The following table gives the ionisation energy, electron affinity and band gap of 8 films with (010) faces, as calculated with optB88-vdW in VASP 6.6.1. These calculations were performed on structures relaxed in advance with PBEsol.

| crystal | crystal structure | film | ionisation energy (eV) | electron affinity (eV) | band gap (eV) |
|---|---|---|---|---|---|
| Sn2TeS(010) | Cm | 8.5 Å | 4.75 | 4.05 | 0.705 |
| AlGa2As3(010) | Imm2 | 6.0 Å | 5.40 | 5.13 | 0.270 |
| Al2In3SbAs4(010) | Cm | 8.5 Å | 5.22 | 4.16 | 1.063 |
| Ge5Te2Se2S(010) | Cm | 8.0 Å | 4.99 | 4.28 | 0.716 |
| Sc2InN3(010) | Immm | 9.1 Å | 4.34 | 3.13 | 1.216 |
| In3As2P(010) | Imm2 | 12.8 Å | 5.11 | 4.45 | 0.664 |
| GeSnTeSe(010) | R3m | 6.3 Å | 4.73 | 4.37 | 0.354 |
| AlBN2(010) | Cm | 4.1 Å | 5.13 | 3.83 | 1.295 |

- Among these crystals, AlGa2As3(010) had the smallest band gap (0.270 eV) and AlBN2(010) the largest (1.295 eV).
- A tendency was apparent for the electron affinity to be smaller in crystals whose band gap was larger.
- A comparison of Al2In3SbAs4(010) and Sn2TeS(010) gave a contrary result: Al2In3SbAs4(010) had a larger band gap (1.063 eV, against 0.705 eV for Sn2TeS(010)), but its electron affinity was larger (4.16 eV, against 4.05 eV).